Table of density, linear thermal expansion coefficient at 300 K and Young's modulus for crystals that contain yttrium

Here we collect 10 crystals that contain yttrium and list their density, linear thermal expansion coefficient at 300 K and Young's modulus. All values were calculated with PET-OMAD-S, using UPET.

```
crystal	structure	density (g/cm³)	linear thermal expansion at 300 K (×10⁻⁶/K)	Young's modulus (GPa)
KYS2	R-3m	3.2	16.5	71.26
LaYSn6	Fm-3m	7.5	17.4	39.38
Y4P3S	Pm-3m	4.6	7.8	145.93
YScSb2	P4/mmm	5.9	13.0	88.92
YNi2	cubic Laves	7.8	14.5	137.76
YScS2	P4/mmm	4.4	10.9	120.36
Na3LuY2S6	C2/m	3.9	17.2	66.96
Y3InC	Pm-3m	5.7	6.7	147.24
Y2ZnHg	Heusler	7.9	14.1	75.34
Y2SeS	P4/mmm	5.5	10.2	90.38
```

A larger linear thermal expansion coefficient at 300 K usually goes with a lower Young's modulus in this table. This is a tendency, and it has exceptions. YNi2 and YScSb2 run against this: YNi2 has the larger linear thermal expansion coefficient at 300 K (14.5 ×10⁻⁶/K against 13.0 ×10⁻⁶/K), yet its Young's modulus is higher (137.76 GPa against 88.92 GPa).